# Crystals that contain cobalt: mean nearest-neighbour distance and density

We calculated the mean nearest-neighbour distance and density of 10 crystals that contain cobalt. The method was LDA. The calculations ran in SIESTA. The mean atomic mass was not calculated. It is taken from the formula.

```
crystal       structure  mean atomic mass (u)  mean nearest-neighbour distance (Å)  density (g/cm³)
Zr4CoIr3Sb4       P-43m                123.96                                2.646             10.4
FeCoPtRh           Pmmm                103.19                                2.573             13.9
CoPt3Si4             Pm                 94.56                                2.342             11.4
FeCoNiPt           Pmmm                 92.14                                2.517             13.2
CoIrSi2          Pmn2_1                 76.83                                2.298             10.2
CoCu2Sn         Heusler                 76.18                                2.563              9.8
Fe4Co3Pt          Im-3m                 74.41                                2.458             10.8
CaCo2Ge2         I4/mmm                 60.64                                2.443              6.6
CoNi            WC type                 58.81                                2.420              9.7
Co2Ni2IrSi10        R3m                 47.22                                2.293              6.0
```

The density and the mean atomic mass tend to rise together. There may be exceptions. Compare FeCoNiPt with Zr4CoIr3Sb4. FeCoNiPt has a density of 13.2 g/cm³, Zr4CoIr3Sb4 one of 10.4 g/cm³. Still, FeCoNiPt has a lower mean atomic mass, with 92.14 u against 123.96 u. Zr4CoIr3Sb4 has the heavier atoms. Still, it is the less dense of the two. Its atoms take up more room, 19.8 Å³ per atom against 11.6 Å³ for FeCoNiPt. Density is mean atomic mass over volume per atom, so this explains the result.

LDA usually gives volumes slightly smaller than measured ones. So its densities are slightly too high.